### Point defects in crystals that contain tantalum: calculated maximum gap near the Fermi level and change in volume per atom

We used the unnamed code with PBEsol to calculate the maximum gap near the Fermi level and change in volume per atom of 11 point defects in crystals that contain tantalum, and the table summarizes what came out.

```json
[
  {"crystal": "TaInO4", "crystal structure": "P2/c", "defect": "12.5% P", "max. gap near the Fermi level (eV)": 0.52, "change in volume (%)": 12.5},
  {"crystal": "TaNO", "crystal structure": "P2_1/c", "defect": "12.5% P", "max. gap near the Fermi level (eV)": 1.23, "change in volume (%)": 5.1},
  {"crystal": "K3Ta2NbO9", "crystal structure": "P4/mmm", "defect": "Cl-doped, cell of 60 atoms", "max. gap near the Fermi level (eV)": 1.70, "change in volume (%)": 1.9},
  {"crystal": "SrTa2O6", "crystal structure": "P4/mmm", "defect": "Hf-doped, cell of 36 atoms", "max. gap near the Fermi level (eV)": 2.26, "change in volume (%)": 1.3},
  {"crystal": "Li2TaNbO6", "crystal structure": "R3", "defect": "Hf-doped, cell of 40 atoms", "max. gap near the Fermi level (eV)": 3.44, "change in volume (%)": 1.0},
  {"crystal": "Ta3N5", "crystal structure": "Cmcm", "defect": "Zr-doped, cell of 48 atoms", "max. gap near the Fermi level (eV)": 1.22, "change in volume (%)": 0.7},
  {"crystal": "TaAlO4", "crystal structure": "C2/m", "defect": "N-doped, cell of 36 atoms", "max. gap near the Fermi level (eV)": 2.87, "change in volume (%)": 0.6},
  {"crystal": "Ta3VO10", "crystal structure": "Pm", "defect": "2.5% N", "max. gap near the Fermi level (eV)": 0.40, "change in volume (%)": 0.3},
  {"crystal": "MgTa2O6", "crystal structure": "P4_2/mnm", "defect": "Cu-doped, cell of 36 atoms", "max. gap near the Fermi level (eV)": 1.69, "change in volume (%)": -0.1},
  {"crystal": "ScTaO4", "crystal structure": "P2/c", "defect": "12.5% Ir", "max. gap near the Fermi level (eV)": 2.02, "change in volume (%)": -0.3},
  {"crystal": "Ta2O5", "crystal structure": "Pmmn", "defect": "12.5% Cr", "max. gap near the Fermi level (eV)": 0.63, "change in volume (%)": -2.1}
]
```

No consistent trend links the maximum gap near the Fermi level to the change in volume per atom in these data. The maximum gap near the Fermi level is largest for Hf-doped Li2TaNbO6 (3.44 eV) and smallest for Ta3VO10 with 2.5% N (0.40 eV).